The following data cover 9 crystals of space group P3m1. For each crystal they give the volume per atom and density of states near the Fermi level, calculated with PBE+D3(BJ) in VASP.

| crystal | volume per atom (Å³) | DOS within 0.2 eV of the Fermi level (states/eV per atom) |
|---|---|---|
| VAsH | 12.6 | 0.57 |
| TaBiC2 | 17.2 | 0.36 |
| PtW2S6 | 17.8 | 0.34 |
| W2SnS6 | 18.8 | 0.07 |
| HfReSeS3 | 19.9 | 0.47 |
| Pt3TeSe5 | 20.4 | 0.30 |
| AuBiPF | 22.7 | 0.51 |
| YMoSe3 | 25.7 | 0.48 |
| NaGaTeSe | 29.1 | 0.53 |

Of the crystals listed, VAsH has the highest density of states near the Fermi level, at 0.57 states/eV per atom. The lowest density of states near the Fermi level belongs to W2SnS6, at 0.07 states/eV per atom. No systematic trend links the volume per atom to the density of states near the Fermi level in this set.